**Calculated shear modulus and mean nearest-neighbour distance of crystals that contain yttrium**

The shear modulus and mean nearest-neighbour distance in this table belong to 7 crystals that contain yttrium and result from calculations with PBE in VASP.

| crystal | structure | shear modulus (GPa) | mean nearest-neighbour distance (Å) |
|---|---|---|---|
| YInN2 | P-4m2 | 34.5 | 2.229 |
| YGaN2 | P3m1 | 37.5 | 2.044 |
| YInN2 | P3m1 | 38.1 | 2.211 |
| YAlN2 | P3m1 | 41.9 | 2.012 |
| YGaO3 | R3c | 62.9 | 2.024 |
| YNbO4 | P2_1 | 70.7 | 2.018 |
| YSc2N3 | Pmmm | 136.5 | 2.302 |

This set of crystals shows no clear link between mean nearest-neighbour distance and shear modulus. Only one element changes in YAlN2 41.9 GPa, YGaN2 37.5 GPa, YInN2 (P3m1) 38.1 GPa, moving down its group, yet the shear modulus goes up at some steps and down at others. The shear modulus ranges from 34.5 GPa for YInN2 (P-4m2) up to 136.5 GPa for YSc2N3.